Values of effective hole mass, band gap and effective electron mass across crystals that contain selenium

The table below holds the effective hole mass, band gap and effective electron mass of 10 crystals that contain selenium, obtained from LDA calculations performed in CP2K 2026.2. The column of mean atomic mass is derived from the formula alone.

| crystal | structure | mean atomic mass (u) | hole mass (mₑ) | band gap (eV) | electron mass (mₑ) |
|---|---|---|---|---|---|
| Sb4Se3S3 | Pm | 82.0 | 0.5 | 0.782 | 0.4 |
| Cd3SeS2 | Cm | 80.1 | 0.2 | 0.679 | 0.1 |
| MgZn3Te2Se2 | P3m1 | 79.2 | 0.2 | 0.332 | 0.1 |
| Mg4Pb4SeS7 | Cm | 76.8 | 0.3 | 1.153 | 0.7 |
| Mo2Se3S | Imm2 | 76.8 | 0.8 | 0.687 | 0.5 |
| Zn5PbSe3S3 | Cm | 72.3 | 0.6 | 0.797 | 0.2 |
| GaAg2BSe3S | P1 | 70.7 | 0.7 | 1.038 | 0.1 |
| Mg3TeSe2 | Cmc2_1 | 59.7 | 0.5 | 2.217 | 0.2 |
| Mg3ZnSe4 | Cm | 56.8 | 0.4 | 1.877 | 0.1 |
| Al8Se7S | P3m1 | 50.0 | 0.4 | 1.057 | 0.6 |

Mg3TeSe2 has the largest band gap in the table at 2.217 eV, while MgZn3Te2Se2 has the smallest at 0.332 eV. Crystals with a larger band gap tend to have a lower mean atomic mass. The trend does not hold for Sb4Se3S3 and MgZn3Te2Se2. Although the band gap of Sb4Se3S3 is larger (0.782 eV versus 0.332 eV), its mean atomic mass, 82.0 u, is higher than that of MgZn3Te2Se2, 79.2 u. For the 7 crystals that contain sulfur, the band gap averages 0.885 eV, compared with 1.475 eV for the rest. With similar band gaps of 1.038 eV and 1.057 eV, GaAg2BSe3S and Al8Se7S still differ markedly in mean atomic mass: 70.7 u against 50.0 u.